GPAW was used with MS2 to calculate the density of states near the Fermi level and Fermi velocity of 11 crystals that contain copper. The table gives the results. The crystal structures were relaxed beforehand with r2SCAN. Mean atomic mass depends only on the formula. It is not a result of the calculations.

| crystal | structure | DOS within 0.2 eV of the Fermi level (states/eV per atom) | mean atomic mass (u) | mean Fermi velocity (×10⁵ m/s) |
|---|---|---|---|---|
| Hf3Cu | Cu3Au type | 1.3 | 149.8 | 2.42 |
| Nb3Cu | Cu3Au type | 1.3 | 85.6 | 3.69 |
| Zr3Cu | Cu3Au type | 1.3 | 84.3 | 2.75 |
| CuPt2 | I4/mmm | 1.2 | 151.2 | 3.59 |
| CoCuSn2 | P-3m1 | 0.6 | 90.0 | 5.97 |
| Cu3Ir | Cmmm | 0.6 | 95.7 | 5.08 |
| Ti2Cu | I4/mmm | 0.5 | 53.1 | 3.50 |
| ZrCuHg2 | F-43m | 0.4 | 139.0 | 5.91 |
| Cu3Pt | C2/m | 0.4 | 96.4 | 6.66 |
| CuAu2 | I4/mmm | 0.3 | 152.5 | 10.43 |
| AlCuAg | P3m1 | 0.3 | 66.1 | 9.29 |

The Fermi velocity is highest for CuAu2 and lowest for Hf3Cu. The values are 10.43 ×10⁵ m/s and 2.42 ×10⁵ m/s. Crystals with a higher Fermi velocity mostly have a lower density of states near the Fermi level. Check Nb3Cu and Ti2Cu for yourself. Nb3Cu has the higher Fermi velocity (3.69 ×10⁵ m/s, against 3.50 ×10⁵ m/s for Ti2Cu), yet its density of states near the Fermi level (1.3 states/eV per atom) is higher than that of Ti2Cu (0.5 states/eV per atom).